This section reports calculated ionisation energy, electron affinity and minimum direct gap for 6 films with (101) faces. All values come from PBE0@PBE calculations carried out in GPAW 26.7.0. The geometries used here are not relaxed with the same method as the properties. They come from an earlier relaxation with PBE.

| crystal | crystal structure | film | ionisation energy (eV) | electron affinity (eV) | minimum direct gap (eV) |
|---|---|---|---|---|---|
| CaCdF4(101) | P4/mmm | 12.7 Å | 10.1 | 3.10 | 7.1 |
| HfSnO4(101) | I4_1/amd | 9.7 Å | 8.1 | 3.71 | 4.4 |
| MgZnO2(101) | I4_1/amd | 7.7 Å | 7.2 | 3.43 | 4.3 |
| NaGaSe2(101) | I4/mcm | 7.4 Å | 6.4 | 2.91 | 3.5 |
| PtS(101) | P4_2/mmc | 15.3 Å | 6.7 | 4.59 | 2.2 |
| Bi2SeO2(101) | I4/mmm | 11.2 Å | 5.5 | 2.78 | 2.9 |

There is a general tendency for the ionisation energy to be higher where the minimum direct gap is larger, although the pattern is not strict. An exception is NaGaSe2(101) compared with PtS(101): although the minimum direct gap of NaGaSe2(101) is larger (3.5 eV against 2.2 eV), its ionisation energy is lower (6.4 eV against 6.7 eV). The highest ionisation energy in the table belongs to CaCdF4(101) (10.1 eV). The lowest ionisation energy belongs to Bi2SeO2(101) (5.5 eV).